Covered here: 16 films that contain gallium, each with its band gap, electron affinity, ionisation energy and surface energy as calculated by PBE in VASP.

| crystal | crystal structure | film | band gap (eV) | electron affinity (eV) | ionisation energy (eV) | surface energy (J/m²) |
|---|---|---|---|---|---|---|
| AlGa4Sb5(100) | Imm2 | 8.8 Å | 0.619 | 3.970 | 4.59 | 0.5 |
| AlGaIn2Sb4(11-20) | R3m | 9.1 Å | 0.770 | 3.875 | 4.64 | 0.4 |
| Ga3SbAs2(100) | I-4m2 | 8.4 Å | 0.632 | 4.042 | 4.67 | 0.5 |
| GaInAs2(100) | C2 | 14.8 Å | 0.541 | 4.327 | 4.87 | 0.5 |
| Ga2BAs3(100) | Imm2 | 5.7 Å | 0.223 | 4.774 | 5.00 | 0.6 |
| AlGa2As3(100) | Imm2 | 10.2 Å | 0.839 | 4.212 | 5.05 | 0.6 |
| GaAlAs2(11-20) | R3m | 10.2 Å | 0.834 | 4.294 | 5.13 | 0.6 |
| Ga3In2As5(100) | Imm2 | 4.2 Å | 1.484 | 3.677 | 5.16 | 0.4 |
| AlGaInAs3(100) | Imm2 | 4.2 Å | 1.413 | 3.759 | 5.17 | 0.4 |
| AlGa2SbAs2(11-20) | P3m1 | 4.2 Å | 1.440 | 3.761 | 5.20 | 0.4 |
| GaP(10-10) | wurtzite | 13.5 Å | 1.370 | 3.853 | 5.22 | 0.6 |
| Ga3As2P(100) | Imm2 | 4.0 Å | 1.663 | 3.672 | 5.33 | 0.5 |
| Ga2SeS2(100) | Imm2 | 3.7 Å | 2.458 | 3.615 | 6.07 | 0.3 |
| ScGaO3(11-20) | R3c | 10.5 Å | 2.657 | 4.137 | 6.79 | 1.3 |
| Ga2O3(110) | C2/m | 6.0 Å | 2.244 | 4.994 | 7.24 | 1.0 |
| AlGaTeO6(100) | P-42_1m | 9.1 Å | 1.106 | 6.665 | 7.77 | 1.1 |

Values of electron affinity range from 3.615 eV for Ga2SeS2(100) up to 6.665 eV for AlGaTeO6(100). Surface energy and electron affinity tend to rise together here: where the surface energy is higher, the electron affinity is usually larger too. For GaP(10-10) (surface energy 0.6 J/m², electron affinity 3.853 eV) and GaInAs2(100) (surface energy 0.5 J/m², electron affinity 4.327 eV), the tendency fails: the higher surface energy belongs to GaP(10-10), yet its electron affinity is smaller.